This table contains calculated band gap and surface energy for 8 films with (010) faces that contain sulfur. Method: PBE. Code: Quantum ESPRESSO 7.5.

<table>
<tr><th>crystal</th><th>crystal structure</th><th>film</th><th>band gap (eV)</th><th>surface energy (J/m²)</th></tr>
<tr><td>Ag2GeS3(010)</td><td>Cmc2_1</td><td>10.6 Å</td><td>0.9</td><td>0.200</td></tr>
<tr><td>GaInS3(010)</td><td>Cm</td><td>7.7 Å</td><td>1.9</td><td>0.250</td></tr>
<tr><td>Zn4TeSeS2(010)</td><td>Cm</td><td>8.1 Å</td><td>2.0</td><td>0.272</td></tr>
<tr><td>Zn4SeS3(010)</td><td>Cm</td><td>3.9 Å</td><td>2.7</td><td>0.283</td></tr>
<tr><td>InCuSeS(010)</td><td>Cc</td><td>12.2 Å</td><td>0.5</td><td>0.337</td></tr>
<tr><td>SnPb2SeS2(010)</td><td>Cm</td><td>6.4 Å</td><td>0.6</td><td>0.368</td></tr>
<tr><td>Sn2Pb3S5(010)</td><td>C2/m</td><td>6.3 Å</td><td>0.0</td><td>0.477</td></tr>
<tr><td>Pb6Se5S(010)</td><td>C2/m</td><td>6.6 Å</td><td>0.0</td><td>0.492</td></tr>
</table>

Mean band gap: 0.2 eV for the 3 crystals that contain lead, 1.6 eV for the rest. A higher surface energy mostly goes with a smaller band gap in these crystals. The trend does not hold for Zn4SeS3(010) relative to Ag2GeS3(010): surface energy 0.283 J/m² against 0.200 J/m², band gap 2.7 eV against 0.9 eV. The crystal with the higher surface energy thus has the larger band gap.